# Calculated formation energy, volume per atom and minimum optical phonon frequency of crystals that contain lithium

The values below are formation energy, volume per atom and minimum optical phonon frequency of 16 crystals that contain lithium, computed with PBE as implemented in SIESTA 5.4.2.

```
crystal	structure	formation energy (eV/atom)	volume per atom (Å³)	min. optical phonon at Γ (cm⁻¹)
Li5Sb	R32	-0.3259	18.47	118.5
LiNi6P4	P-6m2	-0.5352	11.96	121.5
LiFeH4	Cmmm	0.0189	7.63	-558.1
LiMgBi	half-Heusler	-0.2715	24.14	131.1
NaLiTa2O4	P-3m1	-2.3367	10.49	52.9
Li2LuMg	Heusler	0.0960	21.68	177.2
Li2MoO4	spinel	-2.2192	11.12	120.8
LiNiO2	P4/mmm	-1.2447	8.15	156.9
Li3AuF4	I4/mmm	-2.1736	11.96	-137.3
Li6ScPb	R-3m	-0.0295	19.78	34.3
Ca2LiGe	F-43m	-0.2155	24.53	95.6
LiRu6P4	P-6m2	-0.5136	13.78	99.8
LiIr6P4	P-6m2	-0.4270	14.31	-55.9
LiNbO3	R-3	-2.6191	11.52	166.0
Ca4Li2CdAg	R-3m	-0.1880	27.87	55.7
KLi2AuO2	I4mm	-1.3250	14.92	110.6
```

No clear tendency links the minimum optical phonon frequency of these crystals to their formation energy. The formation energy of LiNi6P4 is -0.5352 eV/atom and that of Li2MoO4 is -2.2192 eV/atom, although their minimum optical phonon frequency is nearly the same: 121.5 cm⁻¹ against 120.8 cm⁻¹. The highest minimum optical phonon frequency in the table belongs to Li2LuMg (177.2 cm⁻¹), the lowest to LiFeH4 (-558.1 cm⁻¹). The phonon frequencies below follow the usual convention: imaginary values are written with a negative sign. Where one appears, the structure is not stable in this form.